### Results for crystals of space group Imma: longitudinal speed of sound and maximum zone-centre phonon frequency without LO shift

This table lists the longitudinal speed of sound and maximum zone-centre phonon frequency without LO shift of 7 crystals of space group Imma. All values were calculated with PET-MAD-S 1.6 in UPET.

```
crystal,longitudinal speed of sound (km/s),"max. phonon at Γ, no LO shift (cm⁻¹)"
PtSnTe4,2.6,171.4
HfSnTe2S2,3.2,291.9
ZnCuAu,3.6,328.8
LiCuAu,3.8,311.2
PtMoS4,3.9,369.6
PdMoS4,3.9,370.7
ZrAlPd,5.9,413.1
```

In most cases a higher maximum zone-centre phonon frequency without LO shift goes with a higher longitudinal speed of sound. The tendency does not always hold. For ZnCuAu the maximum zone-centre phonon frequency without LO shift is 328.8 cm⁻¹, for LiCuAu it is 311.2 cm⁻¹. The longitudinal speed of sound of ZnCuAu is 3.6 km/s, which is lower than the 3.8 km/s of LiCuAu. Of all crystals here, ZrAlPd has the highest longitudinal speed of sound: 5.9 km/s. PtSnTe4 has the lowest longitudinal speed of sound: 2.6 km/s.